**Calculated mean nearest-neighbour distance, effective hole mass and effective electron mass of crystals that contain zinc**

For 14 crystals that contain zinc, the table gives mean nearest-neighbour distance, effective hole mass and effective electron mass as calculated with PBE in Quantum ESPRESSO 7.5.

```
crystal            mean nearest-neighbour distance (Å)  hole mass (mₑ)  electron mass (mₑ)
Zn3As2O8 (C2/c)                                   1.77             4.9                0.36
Mg5ZnO6 (C2/m)                                    2.12             1.7                0.32
Zn5TeS4 (I-4m2)                                   2.40             0.5                0.14
Zn3CdSe2S2 (Cmm2)                                 2.43             0.3                0.11
Y2ZnO4 (R3m)                                      2.12             2.6                0.39
InGaZnO4 (R3m)                                    2.01             1.0                0.18
K2Zn3P2Br2 (Ima2)                                 2.61             1.2                0.28
MgZnSn2O6 (R3)                                    2.06             2.2                0.23
Ca2Zn2SeS3 (P3m1)                                 2.51             0.5                0.22
ZnCd4S5 (Imm2)                                    2.49             0.3                0.12
Zn3SeS2 (P3m1)                                    2.37             0.3                0.14
Zn3GaInO6 (R3m)                                   2.00             0.9                0.17
SrMgZnN2 (P2/m)                                   2.24             0.4                0.14
MgZn3Te4 (Pmm2)                                   2.69             0.2                0.10
```

The mean nearest-neighbour distance is largest for MgZn3Te4 (2.69 Å) and smallest for Zn3As2O8 (1.77 Å). A tendency is clear: where the effective hole mass is larger, the mean nearest-neighbour distance is mostly smaller. Against the trend, the mean nearest-neighbour distance of K2Zn3P2Br2 (2.61 Å) is larger than that of Zn3SeS2 (2.37 Å), even though the effective hole mass of K2Zn3P2Br2 is larger, 1.2 mₑ against 0.3 mₑ.